### Crystals that contain silicon: calculated band gaps

Below we give the band gaps for 13 crystals that contain silicon, as calculated with GLLB-SC in GPAW 26.7.0. We relax all crystal structures with r2SCAN before these calculations. The mean atomic mass column reflects the composition only and is not a result of the calculations.

| crystal | structure | mean atomic mass (u) | band gap (eV) |
|---|---|---|---|
| SiC | P-6m2 | 20 | 1.4 |
| Al2SiO5 | Pnnm | 20 | 8.9 |
| TiSi3C4 | Amm2 | 23 | 2.6 |
| Mg2SiGeN4 | P2_1 | 26 | 5.8 |
| ZrTiSi2O8 | Immm | 27 | 3.4 |
| ZrSi2GeO8 | P3 | 29 | 8.4 |
| GeSiC2 | P-4m2 | 31 | 2.6 |
| Ba2SrSi6N2O12 | P3 | 33 | 8.2 |
| Zr3Si3N8 | P-6 | 34 | 4.0 |
| ZnSiCl6 | R-3 | 38 | 4.3 |
| MgSiAs2 | I-42d | 51 | 2.2 |
| Si4GeSn | Imm2 | 51 | 0.5 |
| Hf3Si3N8 | R3 | 52 | 4.9 |

The band gap ranges from 0.5 eV for Si4GeSn to 8.9 eV for Al2SiO5. The band gap and the mean atomic mass show no clear relation in this table. For the 4 entries that contain oxygen, the average band gap comes to 7.2 eV, while the remaining entries average 3.1 eV.

Such calculations cannot tell whether each crystal is accessible in practice. Some of the structures exist only on paper.